Using VASP with PBEsol, we calculated the substitution energy and gap between filled and empty levels of 9 ruthenium-doped crystals. The table summarises these values.

```
crystal,crystal structure,defect,substitution energy (eV),gap between filled and empty levels (eV)
MgTiTa2O8,P2,"Ru-doped, cell of 24 atoms",7.36,0.432
WMoO4,–,"Ru-doped, sheet, cell of 36 atoms",4.78,0.254
SrTiO3,I4/mcm,"Ru-doped, cell of 40 atoms",9.54,0.241
Al2O3,R-3c,"Ru-doped, cell of 70 atoms",7.08,0.214
Cu2ZnSnSe4,I-4,"Ru-doped, cell of 32 atoms",1.75,0.028
In2AsP,R3m,"Ru-doped, cell of 28 atoms",1.67,0.000
GaCuSe2,I-42d,"Ru-doped, cell of 32 atoms",2.50,0.000
Co4Si3Ge,R3,"Ru-doped, cell of 32 atoms",0.30,0.000
GaInP2,Cm,"Ru-doped, cell of 32 atoms",1.68,0.000
```

The 4 crystals that contain oxygen have a mean gap between filled and empty levels of 0.285 eV, while the others have a mean of 0.006 eV. Crystals with a larger gap between filled and empty levels mostly have a higher substitution energy as well, although this is a tendency rather than a strict rule. Compare Ru-doped MgTiTa2O8 with Ru-doped SrTiO3. Although the gap between filled and empty levels of Ru-doped MgTiTa2O8 (0.432 eV) is larger than that of Ru-doped SrTiO3 (0.241 eV), the substitution energy of Ru-doped MgTiTa2O8 (7.36 eV) is lower than that of Ru-doped SrTiO3 (9.54 eV).

The defect energies are for neutral defects, with atoms exchanged with the pure elements.